# Density and shortest interatomic distance of crystals that contain bismuth

The table lists density and shortest interatomic distance for 9 crystals that contain bismuth, calculated with r2SCAN in the unnamed code.

\begin{tabular}{lrrr}
\hline
crystal & structure & density (g/cm³) & shortest distance (Å) \\
\hline
BiVO4 & I4\_1/a & 7.1 & 1.72 \\
RbBiF6 & R-3 & 5.1 & 2.01 \\
BiF3 & ReO3 type & 4.8 & 2.26 \\
Sr3BiN & Pm-3m & 5.7 & 2.61 \\
BiAs & zinc blende & 6.4 & 2.88 \\
BiP & rock salt & 8.1 & 2.91 \\
ScBi & rock salt & 7.8 & 3.00 \\
LuBi & rock salt & 10.7 & 3.10 \\
LaBi & rock salt & 7.8 & 3.33 \\
\hline
\end{tabular}

Density and shortest interatomic distance tend to rise together. The trend does not hold for BiVO4 and BiF3. BiVO4 has the higher density, 7.1 g/cm³ against 4.8 g/cm³, but its shortest interatomic distance is smaller, 1.72 Å against 2.26 Å. LaBi has the largest shortest interatomic distance (3.33 Å), BiVO4 the smallest shortest interatomic distance (1.72 Å).